Maximum zone-centre phonon frequency without LO shift and mean nearest-neighbour distance for crystals that contain scandium

For 14 crystals that contain scandium, the maximum zone-centre phonon frequency without LO shift and mean nearest-neighbour distance below were calculated with PET-MAD-S 1.6 using UPET 0.3.1.

```
crystal           max. phonon at Γ, no LO shift (cm⁻¹)  mean nearest-neighbour distance (Å)
ScIn2BN4 (Pm)                                     1028                                1.854
Sc2TaVO8 (I-4)                                     796                                1.869
ScInBN3 (P3m1)                                     684                                2.101
Sc2AlGaN4 (R3m)                                    751                                2.139
ScHfB2 (Pmc2_1)                                    651                                2.153
Sc4GaN5 (C2/m)                                     632                                2.199
Y2Sc3AlN6 (C2/m)                                   652                                2.216
Sc2InN3 (Immm)                                     557                                2.243
Y3Sc2InN6 (P3m1)                                   605                                2.351
Sc3InC (Pm-3m)                                     459                                2.458
ScZn4 (I4/mmm)                                     275                                2.484
ScBi (rock salt)                                   180                                3.010
KScTe2 (R-3m)                                      247                                3.092
Ba6NaSc (P-6m2)                                    110                                4.087
```

Where the mean nearest-neighbour distance is larger, the maximum zone-centre phonon frequency without LO shift is mostly lower. The tendency fails for Sc2AlGaN4 compared with ScInBN3: mean nearest-neighbour distance 2.139 Å against 2.101 Å, yet maximum zone-centre phonon frequency without LO shift 751 cm⁻¹ against 684 cm⁻¹, so its maximum zone-centre phonon frequency without LO shift is higher despite its larger mean nearest-neighbour distance. The mean nearest-neighbour distance is largest for Ba6NaSc and smallest for ScIn2BN4, at 4.087 Å and 1.854 Å.

Some of these crystals exist only on paper, and calculations of this kind do not show whether all of them can be made.